# Calculated maximum atomic spin moments of crystals of space group Fd-3m

Calculations with LDA in FLEUR were carried out for 7 crystals of space group Fd-3m, and the resulting maximum atomic spin moments are tabulated below. The crystal structures had been relaxed with PBEsol before these calculations were made. The column of mean atomic masses was derived from the formulas, not from the calculations.

| crystal | mean atomic mass (u) | max. spin moment of an atom (μB) |
|---|---|---|
| TiCrN2 | 31.97 | 1.803 |
| Co3O4 | 34.40 | 2.136 |
| V3O4 | 30.97 | 1.257 |
| CoNi | 58.81 | 1.587 |
| Co | 58.93 | 1.753 |
| Fe3O4 | 33.08 | 3.125 |
| FeNi | 57.27 | 2.160 |

No clear relation between the maximum atomic spin moment and the mean atomic mass can be seen in this table. The crystals Co3O4 and FeNi have nearly the same maximum atomic spin moment (2.136 μB and 2.160 μB), yet their values of mean atomic mass differ clearly: 34.40 u against 57.27 u. The largest maximum atomic spin moment in the table is found for Fe3O4, at 3.125 μB, and the smallest maximum atomic spin moment for V3O4, at 1.257 μB.